Calculated densities of crystals of space group I4/mmm

We computed the densities of 8 crystals of space group I4/mmm with MACE-MPA-0 in MACE. The values are listed below. The mean atomic mass in the table is not a result of the calculations. It follows directly from the chemical formula.

<table>
<tr><th>crystal</th><th>mean atomic mass (u)</th><th>density (g/cm³)</th></tr>
<tr><td>Fe4Co4N</td><td>52.6</td><td>7.97</td></tr>
<tr><td>Sc2Ga2PN3</td><td>37.8</td><td>4.94</td></tr>
<tr><td>CaPd2P2</td><td>63.0</td><td>6.14</td></tr>
<tr><td>Ba2ZrO4</td><td>61.4</td><td>5.80</td></tr>
<tr><td>La4Ni3O8</td><td>57.3</td><td>6.62</td></tr>
<tr><td>AuSb3</td><td>140.6</td><td>9.30</td></tr>
<tr><td>Sc2InN3</td><td>41.1</td><td>5.68</td></tr>
<tr><td>CrSi2</td><td>36.1</td><td>5.05</td></tr>
</table>

In most cases, a higher density goes together with a higher mean atomic mass. Fe4Co4N is an exception to this trend: its density is higher than that of CaPd2P2 (7.97 g/cm³ against 6.14 g/cm³), yet its mean atomic mass is lower (52.6 u against 63.0 u). CaPd2P2 is less dense than Fe4Co4N despite its heavier atoms. The reason is the volume per atom, 17.03 Å³ compared with 10.95 Å³, and because density is mean atomic mass divided by this volume, nothing else is needed to explain it. At the two ends of the range in density are AuSb3, with 9.30 g/cm³, and Sc2Ga2PN3, with 4.94 g/cm³.